The table lists 9 crystals of space group P-62m with their minimum optical phonon frequency and maximum zone-centre phonon frequency without LO shift, calculated with SevenNet-l3i5 in SevenNet 0.13.0.

| crystal | min. optical phonon at Γ (cm⁻¹) | max. phonon at Γ, no LO shift (cm⁻¹) |
|---|---|---|
| Zr6NiGe2 | 94 | 220.44 |
| FePtSb | -32 | 224.49 |
| FePtAs | -64 | 224.99 |
| Zr3Al3PdRh2 | 83 | 300.36 |
| Mg4AsCl5 | 66 | 325.37 |
| CuRhP | -110 | 361.90 |
| Hf3P2S3 | 20 | 388.43 |
| FePtP | -123 | 394.29 |
| Co2NiPtP2 | -134 | 469.84 |

Comparing any two crystals, the one with the higher minimum optical phonon frequency usually has the lower maximum zone-centre phonon frequency without LO shift. For Zr3Al3PdRh2 and FePtSb, the minimum optical phonon frequency is 83 cm⁻¹ and -32 cm⁻¹, and the maximum zone-centre phonon frequency without LO shift is 300.36 cm⁻¹ and 224.49 cm⁻¹. Here the crystal with the higher minimum optical phonon frequency has the higher maximum zone-centre phonon frequency without LO shift, against the tendency. Averaged over the 4 crystals that contain phosphorus, the maximum zone-centre phonon frequency without LO shift is 403.62 cm⁻¹. For the remaining crystals the mean is 259.13 cm⁻¹.

In the table of phonon frequencies, a negative value stands for an imaginary frequency. An imaginary frequency means that the structure is not stable in this form.